## A table of maximum zone-centre phonon frequency without LO shift, elastic constant C11 and elastic constant C33 for crystals of three elements

The maximum zone-centre phonon frequency without LO shift, elastic constant C11 and elastic constant C33 of 13 crystals of three elements were calculated with PBE in SIESTA 5.4.2, and the results are collected in the following table.

| crystal | structure | max. phonon at Γ, no LO shift (cm⁻¹) | C11 (GPa) | C33 (GPa) |
|---|---|---|---|---|
| KTlCl2 | P-3m1 | 160.01 | 27.7 | 41.4 |
| Li2PdH4 | I4/mmm | 1871.44 | 77.9 | 65.0 |
| HgZnTe2 | P-4m2 | 170.55 | 79.5 | 69.6 |
| CdHgS2 | P-4m2 | 270.68 | 93.9 | 70.7 |
| Sr4Sb2O | I4/mmm | 292.79 | 88.5 | 74.6 |
| Li6TeC | P-6m2 | 532.63 | 5.1 | 76.5 |
| Zn3Te2Se | P6_3mc | 238.00 | 86.8 | 97.9 |
| Al4Sb3As | P3m1 | 346.03 | 95.9 | 112.1 |
| Sc2Te2Se | P-6m2 | 292.76 | 74.9 | 127.9 |
| YPd3Ge | P4mm | 280.27 | 140.7 | 159.9 |
| SrZnO2 | P4/mmm | 470.18 | 182.9 | 201.2 |
| TiMoSi2 | P-6m2 | 418.90 | 207.9 | 305.2 |
| Ir3RuO8 | R-3 | 669.47 | 500.5 | 517.0 |

The elastic constant C33 ranges from 41.4 GPa for KTlCl2 up to 517.0 GPa for Ir3RuO8. Broadly speaking, the crystals with a higher elastic constant C33 are also those with a higher elastic constant C11, though the link is a tendency rather than a rule.

A case that runs against it is Sc2Te2Se, whose elastic constant C33 of 127.9 GPa exceeds the 70.7 GPa of CdHgS2, while its elastic constant C11 of 74.9 GPa is lower than the value for CdHgS2, 93.9 GPa. Among the crystals, 3 contain oxygen. Their mean elastic constant C33 is 264.3 GPa, against 112.6 GPa for the others.